Below are calculated values of the bulk modulus and Young's modulus for 17 crystals of space group P2/m that contain oxygen. The method throughout was MACE-MPA-0, run in MACE 0.3.16.

| crystal | bulk modulus (GPa) | Young's modulus (GPa) |
|---|---|---|
| Pb4TeSeSO | 36 | 40.16 |
| Cu2PdPtO4 | 119 | 81.00 |
| LaYCu2O4 | 110 | 96.32 |
| LaScO3 | 103 | 113.29 |
| CoHgPt2O4 | 124 | 115.11 |
| GaInCu2O4 | 129 | 123.49 |
| AlInCu2O4 | 139 | 139.21 |
| HfZn4SnO8 | 152 | 152.55 |
| ScAlCu2O4 | 148 | 154.36 |
| TiV2WO8 | 177 | 192.29 |
| IrRu3O8 | 238 | 209.50 |
| KLaZrTiO6 | 159 | 222.10 |
| GeSn3O8 | 183 | 237.16 |
| SiSn3O8 | 196 | 253.52 |
| ZrHf3O8 | 205 | 253.97 |
| HfGe2SnO8 | 194 | 264.57 |
| LiAl10CuO16 | 205 | 264.73 |

By and large, the bulk modulus rises with the Young's modulus. Crystals whose Young's modulus is higher tend to have a bulk modulus that is higher. It does not hold for HfGe2SnO8 against IrRu3O8: Young's modulus 264.57 GPa against 209.50 GPa, but bulk modulus 194 GPa against 238 GPa, so the bulk modulus of HfGe2SnO8 is lower. The 4 crystals that contain tin have a mean Young's modulus of 226.95 GPa, against 154.27 GPa for the others. The highest Young's modulus in the table belongs to LiAl10CuO16 (264.73 GPa), and the lowest to Pb4TeSeSO (40.16 GPa).